# On the formation energy and lattice parameter a of crystals of space group P-62m that contain phosphorus

The table lists formation energy and lattice parameter a for 9 crystals of space group P-62m that contain phosphorus, calculated with PET-OMat-S in UPET.

```
crystal    formation energy (eV/atom)   a (Å)
CaLiP                           −1.05  6.9884
TiRuP                           −1.02  6.2476
TiCrP                           −0.97  6.4001
SrLiP                           −0.97  7.3467
BaLiP                           −0.85  7.7240
CrFeCo2P2                       −0.55  5.7279
Ni2P                            −0.51  5.8458
CoNiP                           −0.50  5.7921
Sn3P2S3                          0.25  7.4657
```

Across these crystals, the formation energy says little about the lattice parameter a.